Here we turn to 10 crystals of space group Pbam. Their volume per atom, maximum atomic spin moment and formation energy, as listed in the table, come from calculations with PBE performed in VASP 6.6.1. Only the mean atomic mass is independent of the calculations. It is obtained from the formula of each crystal. As a rule, PBE overestimates volumes slightly, so the calculated densities are slightly lower than measured.

```json
[
  {"crystal": "Li4V2Ga", "volume per atom (Å³)": 18.4, "max. spin moment of an atom (μB)": 2.15, "formation energy (eV/atom)": 0.317, "mean atomic mass (u)": 28},
  {"crystal": "Li4Sc5Cr2", "volume per atom (Å³)": 20.5, "max. spin moment of an atom (μB)": 2.70, "formation energy (eV/atom)": 0.305, "mean atomic mass (u)": 32},
  {"crystal": "Co2Ni2RhC2", "volume per atom (Å³)": 10.3, "max. spin moment of an atom (μB)": 0.18, "formation energy (eV/atom)": 0.251, "mean atomic mass (u)": 52},
  {"crystal": "Lu5Cr2Al2In2", "volume per atom (Å³)": 22.4, "max. spin moment of an atom (μB)": 2.95, "formation energy (eV/atom)": -0.137, "mean atomic mass (u)": 115},
  {"crystal": "Li2Ni3Pd3", "volume per atom (Å³)": 12.7, "max. spin moment of an atom (μB)": 0.64, "formation energy (eV/atom)": -0.173, "mean atomic mass (u)": 64},
  {"crystal": "Lu5Cd4Ni2", "volume per atom (Å³)": 21.9, "max. spin moment of an atom (μB)": 0.00, "formation energy (eV/atom)": -0.401, "mean atomic mass (u)": 131},
  {"crystal": "La2TlNi2", "volume per atom (Å³)": 23.3, "max. spin moment of an atom (μB)": 0.00, "formation energy (eV/atom)": -0.410, "mean atomic mass (u)": 120},
  {"crystal": "YCoB4", "volume per atom (Å³)": 9.5, "max. spin moment of an atom (μB)": 0.00, "formation energy (eV/atom)": -0.595, "mean atomic mass (u)": 32},
  {"crystal": "YFeB4", "volume per atom (Å³)": 9.4, "max. spin moment of an atom (μB)": 0.00, "formation energy (eV/atom)": -0.618, "mean atomic mass (u)": 31},
  {"crystal": "LuVB4", "volume per atom (Å³)": 9.7, "max. spin moment of an atom (μB)": 0.00, "formation energy (eV/atom)": -0.742, "mean atomic mass (u)": 45}
]
```

Crystals with a higher formation energy tend to have a larger maximum atomic spin moment as well. A comparison of Li4V2Ga with Lu5Cr2Al2In2 runs the other way. With 0.317 eV/atom against -0.137 eV/atom, the formation energy of Li4V2Ga is higher, while its maximum atomic spin moment, 2.15 μB against 2.95 μB, is smaller. Of the crystals listed, 3 contain lithium. Their mean maximum atomic spin moment is 1.83 μB, against 0.45 μB for the remainder.